**Minimum direct gaps of crystals that contain lutetium**

In this example, 14 crystals that contain lutetium are compared. Their minimum direct gaps were calculated with PBE0, using VASP 6.6.1. The structures were not relaxed in these calculations. They had already been relaxed with PBEsol. The column of mean atomic mass was not produced by the calculations. It is simply worked out from the formula.

```
crystal           structure  minimum direct gap (eV)  mean atomic mass (u)
Lu2SeO2               P-3m1                      3.9                    92
La2LuYO6               P3m1                      5.9                    64
LuTaO4                I-4m2                      5.2                    70
Lu4ScAl2GaO12            R3                      6.5                    53
LuNbPb2O6             Fm-3m                      4.5                    78
LuPtSb         half-Heusler                      1.3                   164
LuVO4              I4_1/amd                      5.2                    48
LuScO3                  R3m                      6.0                    54
Lu4PN3                Pm-3m                      0.6                    97
LuNbO4             I4_1/amd                      6.4                    55
LuAsO4             I4_1/amd                      6.4                    52
LuF3              ReO3 type                      9.7                    58
LuPO4                P6_222                      7.9                    45
Lu2ScAlO6            P4/mmm                      4.9                    52
```

When the crystals are compared in pairs, the one with the higher mean atomic mass usually has the smaller minimum direct gap. An exception to this tendency is formed by LuF3 and LuVO4. The mean atomic mass of LuF3 is higher (58 u against 48 u), yet its minimum direct gap (9.7 eV) is larger than that of LuVO4 (5.2 eV). The minimum direct gap ranges from 0.6 eV for Lu4PN3 to 9.7 eV for LuF3.